**Young's modulus and longitudinal speed of sound of crystals that contain aluminium**

The table lists the Young's modulus and longitudinal speed of sound of 10 crystals that contain aluminium, calculated with PBEsol in the unnamed code.

| crystal | structure | Young's modulus (GPa) | longitudinal speed of sound (km/s) |
|---|---|---|---|
| TaAlRu2 | Heusler | 360 | 6.16 |
| Mn2Al | I4/mmm | 354 | 7.85 |
| Ba3SrNb2Al2O12 | I4mm | 270 | 7.14 |
| Al3Rh5 | Cmmm | 228 | 6.05 |
| AlGa3O6 | Cm | 204 | 7.23 |
| Al3NiPtRh | P4mm | 180 | 5.54 |
| GaAlAs2 | P-4m2 | 103 | 5.29 |
| AlInAsP | P3m1 | 87 | 5.15 |
| AlGaIn2S6 | R3 | 85 | 5.48 |
| Al3InSb3As | Pm | 72 | 4.46 |

At 360 GPa, the Young's modulus of TaAlRu2 is the highest in the table. At 72 GPa, that of Al3InSb3As is the lowest. On the whole, the Young's modulus is higher where the longitudinal speed of sound is higher. Compare AlGa3O6 and TaAlRu2: the longitudinal speed of sound of AlGa3O6 is higher (7.23 km/s against 6.16 km/s), but its Young's modulus is lower (204 GPa against 360 GPa).